The volume per atom, density and density of states near the Fermi level of crystals of two elements

Calculations with PBE in CP2K gave the volume per atom, density and density of states near the Fermi level of 16 crystals of two elements. The table below shows the results.

```
crystal    structure  volume per atom (Å³)  density (g/cm³)  DOS within 0.2 eV of the Fermi level (states/eV per atom)
NiSi            Pmmn                11.778            6.117                                                       0.31
NbGa3         I4/mmm                16.277            7.704                                                       0.16
SnO2        fluorite                11.715            7.120                                                       0.03
CuSn            R-3m                19.696            7.683                                                       0.39
Ti3Sn       P6_3/mmc                18.195            5.985                                                       1.11
TiNb2      CdI2 type                17.884            7.232                                                       1.48
TaSi           I-4m2                16.828           10.313                                                       0.52
NiSi          P4/mmm                11.393            6.324                                                       0.44
AlNi           P2_13                12.390            5.741                                                       0.31
Ag4Pt          Im-3m                23.047            9.029                                                       0.27
GeSn            F222                24.585            6.462                                                       0.48
CoH        rock salt                 6.358            7.828                                                       0.60
Ga2Pb    cubic Laves                23.845            8.046                                                       0.44
NbW7            C2/m                16.230           17.646                                                       0.40
InCu          P4/mmm                17.971            8.241                                                       0.37
LaSn3     Cu3Au type                28.727            7.154                                                       0.56
```

The lowest density of states near the Fermi level is found for SnO2, with 0.03 states/eV per atom. The highest is found for TiNb2, with 1.48 states/eV per atom. These crystals show no clear trend in the density of states near the Fermi level with the volume per atom. TiNb2 and InCu show how the density of states near the Fermi level can differ at a similar volume per atom. The volume per atom is 17.884 Å³ and 17.971 Å³. The density of states near the Fermi level is 1.48 states/eV per atom and 0.37 states/eV per atom.